## Computed volume per atom and lattice parameter c of crystals of space group P31m

Using CP2K 2026.2 and PBE, we determined the volume per atom and lattice parameter c of 10 crystals of space group P31m. The table summarizes these results.

| crystal | volume per atom (Å³) | c (Å) |
|---|---|---|
| SiGe2Pb3C6 | 15.400 | 5.80 |
| B6AsP2N3 | 9.184 | 4.92 |
| TiSi5C6 | 10.910 | 5.07 |
| Zr3HfNb2C3N3 | 12.033 | 5.50 |
| SiGe6Sn5 | 28.682 | 7.11 |
| B6Sb2PN3 | 11.063 | 5.22 |
| PtBi2 | 27.580 | 6.36 |
| B6As2PN3 | 9.534 | 4.98 |
| GaIn5P6 | 25.667 | 6.84 |
| Al3Ga2InN6 | 11.912 | 5.26 |

The largest volume per atom in the table was found for SiGe6Sn5, at 28.682 Å³, and the smallest for B6AsP2N3, at 9.184 Å³. Across the table, the lattice parameter c and the volume per atom mostly increased together. The tendency did not hold for GaIn5P6 compared with PtBi2: with a larger lattice parameter c (6.84 Å against 6.36 Å), GaIn5P6 had a smaller volume per atom, 25.667 Å³ against 27.580 Å³. Averaged over the 5 crystals that contain nitrogen, the volume per atom was 10.745 Å³. The remaining crystals averaged 21.648 Å³.